Below are the maximum zone-centre phonon frequency without LO shift, formation energy and mean nearest-neighbour distance of 16 crystals of two elements. All values were calculated with PBEsol in VASP 6.6.1.

| crystal | max. phonon at Γ, no LO shift (cm⁻¹) | formation energy (eV/atom) | mean nearest-neighbour distance (Å) |
|---|---|---|---|
| MoC (zinc blende) | 586.9 | 0.46 | 2.01 |
| La2O3 (R-3c) | 509.4 | -3.47 | 2.38 |
| NiF2 (P4_2/mnm) | 493.8 | -1.64 | 1.99 |
| Mg2Hf (cubic Laves) | 446.6 | 0.27 | 2.97 |
| Al5Co (I4/mcm) | 438.0 | -0.27 | 2.49 |
| PdF2 (rutile) | 392.9 | -1.04 | 2.08 |
| AlFe3 (Cu3Au type) | 370.6 | -0.18 | 2.54 |
| SnS2 (rutile) | 359.6 | -0.25 | 2.51 |
| ZnAl3 (Cu3Au type) | 304.4 | 0.02 | 2.82 |
| TaNi3 (Fm-3m) | 242.9 | -0.19 | 2.50 |
| NaGe3 (Cu3Au type) | 230.4 | 0.10 | 2.99 |
| ZrSe2 (P4_2/nmc) | 229.4 | -1.10 | 2.67 |
| Hf3Ge (Pm-3n) | 218.3 | -0.28 | 2.76 |
| InAs (wurtzite) | 210.1 | -0.19 | 2.64 |
| Au3Sb (Pmm2) | 136.7 | 0.07 | 2.88 |
| ZrHf (R-3m) | 128.8 | 0.06 | 3.14 |

Among these crystals, the mean nearest-neighbour distance is largest for ZrHf (3.14 Å) and smallest for NiF2 (1.99 Å). The maximum zone-centre phonon frequency without LO shift and the mean nearest-neighbour distance tend to move in opposite directions: a higher maximum zone-centre phonon frequency without LO shift usually goes with a smaller mean nearest-neighbour distance. Compared with TaNi3, Mg2Hf has a higher maximum zone-centre phonon frequency without LO shift (446.6 cm⁻¹ against 242.9 cm⁻¹) but a larger mean nearest-neighbour distance (2.97 Å against 2.50 Å), which runs against the trend. Likewise, ZnAl3 has a higher maximum zone-centre phonon frequency without LO shift than InAs (304.4 cm⁻¹ and 210.1 cm⁻¹), while its mean nearest-neighbour distance is larger, with 2.82 Å compared with 2.64 Å.